**Calculated maximum gap near the Fermi level and maximum atomic spin moment for point defects in crystals that contain oxygen**

Calculated with AM05 in Quantum ESPRESSO: maximum gap near the Fermi level and maximum atomic spin moment for 10 point defects in crystals that contain oxygen. Geometries come from an earlier relaxation with PBEsol.

\begin{tabular}{lrrrr}
\hline
crystal & crystal structure & defect & max. gap near the Fermi level (eV) & max. spin moment of an atom (μB) \\
\hline
Ba2MgB2O6 & R-3m & 12.5\% Si & 2.21 & 0.06 \\
AlBO3 & R-3c & Ge-doped, cell of 40 atoms & 3.43 & 0.14 \\
LiAlO2 & R-3m & Pb-doped, −0.75\% biaxial strain in the (0001) plane, cell of 28 atoms & 3.11 & 0.15 \\
NaLiNb2O6 & R3 & 16.7\% N & 1.31 & 0.56 \\
ScGa2InO6 & R3 & 16.7\% N & 1.76 & 0.57 \\
HfO2 & Pca2\_1 & 12.5\% N & 2.82 & 0.60 \\
TiO2 & I4\_1/amd & 10\% V, +0.75\% biaxial strain in the (001) plane & 1.70 & 0.60 \\
MgTiB2O6 & R-3 & Ti-on-Mg antisite, cell of 40 atoms & 2.76 & 0.62 \\
Na3SbO3 & I-43m & Sb vacancy, cell of 27 atoms & 2.52 & 0.67 \\
Al2SiO5 & P-1 & Si vacancy (site 1 of 2), cell of 31 atoms & 4.62 & 0.74 \\
\hline
\end{tabular}

Of all entries, the Si vacancy in Al2SiO5 has the largest maximum atomic spin moment, 0.74 μB, and Ba2MgB2O6 with 12.5% Si the smallest maximum atomic spin moment, 0.06 μB. Sorting by maximum atomic spin moment gives no clear trend in maximum gap near the Fermi level. The 3 crystals that contain boron have a mean maximum atomic spin moment of 0.27 μB, the rest 0.56 μB.